Below are 12 films that contain aluminium with their surface energy, work function and band gap. Each value was computed in VASP 6.6.1 at the PBEsol level.

| crystal | crystal structure | film | surface energy (J/m²) | work function (eV) | band gap (eV) |
|---|---|---|---|---|---|
| Al2CoNi(100) | Pmma | 8.1 Å | 1.970 | 4.9 | 0.00 |
| BaAl4(100) | I4/mmm | 13.6 Å | 0.880 | 3.5 | 0.00 |
| LaAl3Cu(100) | I4mm | 8.5 Å | 1.447 | 4.0 | 0.00 |
| AlGaCu(110) | half-Heusler | 10.1 Å | 1.240 | 4.6 | 0.00 |
| Al2CoPt(010) | Pmc2_1 | 15.5 Å | 2.176 | 4.9 | 0.00 |
| TiAl2Ni3(11-20) | P-3m1 | 4.1 Å | 1.945 | 4.6 | 0.00 |
| Al2Ni(11-20) | P-3m1 | 5.6 Å | 1.615 | 4.4 | 0.00 |
| Al2NiRu(110) | P4/mmm | 4.2 Å | 2.325 | 4.8 | 0.00 |
| Al3CoNi2(110) | P4/mmm | 8.0 Å | 2.015 | 4.8 | 0.00 |
| TiAl3(100) | I4/mmm | 5.7 Å | 1.987 | 4.4 | 0.00 |
| NbAl12(001) | Im-3 | 3.8 Å | 1.311 | 4.3 | 0.00 |
| Al4CuRh(100) | I422 | 6.0 Å | 1.761 | 4.4 | 0.00 |

The surface energy spans from 0.880 J/m² for BaAl4(100) to 2.325 J/m² for Al2NiRu(110). A larger work function usually goes with a higher surface energy in this table. AlGaCu(110) goes against this. Its work function is larger than that of Al2Ni(11-20) (4.6 eV against 4.4 eV). Yet its surface energy is lower (1.240 J/m² against 1.615 J/m²). Al2CoNi(100) and Al2NiRu(110) are another exception. Al2CoNi(100) has the larger work function, 4.9 eV against 4.8 eV. Yet its surface energy is lower, 1.970 J/m² against 2.325 J/m².